Calculated ionisation energy and surface energy for 12 films that contain gallium are tabulated here. Method: r2SCAN, program: VASP.

| crystal | crystal structure | film | ionisation energy (eV) | surface energy (J/m²) |
|---|---|---|---|---|
| AlGa5N6(10-10) | P31m | 14.3 Å | 6.1 | 2.0 |
| Al2GaAs3(11-20) | P3m1 | 6.0 Å | 5.5 | 0.9 |
| Ga2PN(11-20) | P3m1 | 5.3 Å | 5.6 | 0.7 |
| AlGa2AsP2(11-20) | P3m1 | 3.9 Å | 5.9 | 0.7 |
| GaInAg2Se4(100) | I-4 | 12.0 Å | 5.9 | 0.6 |
| Ga3InAs2P2(010) | Cm | 4.0 Å | 5.6 | 0.6 |
| Ga3In2SbAs4(11-20) | R3m | 8.4 Å | 5.1 | 0.5 |
| AlGaPN(11-20) | P3m1 | 7.0 Å | 5.5 | 0.4 |
| Ga2In2SbAs3(010) | Cm | 4.2 Å | 5.3 | 0.4 |
| GaInSbP(11-20) | P3m1 | 6.3 Å | 5.1 | 0.3 |
| GaIn3Te4(100) | I-42m | 12.4 Å | 5.2 | 0.2 |
| Al2Ga3SbAs3N3(10-10) | P31m | 10.3 Å | 4.8 | -0.1 |

The surface energy ranges from -0.1 J/m² for Al2Ga3SbAs3N3(10-10) to 2.0 J/m² for AlGa5N6(10-10). As a rule, though not without exceptions, a crystal with a higher ionisation energy also has a higher surface energy. Not every pair follows this. For GaInAg2Se4(100) the ionisation energy is 5.9 eV, for Al2GaAs3(11-20) it is 5.5 eV, yet the surface energy of GaInAg2Se4(100), at 0.6 J/m², is lower than the 0.9 J/m² of Al2GaAs3(11-20). The mean surface energy is 0.3 J/m² among the 4 crystals that contain antimony and 0.8 J/m² among the rest.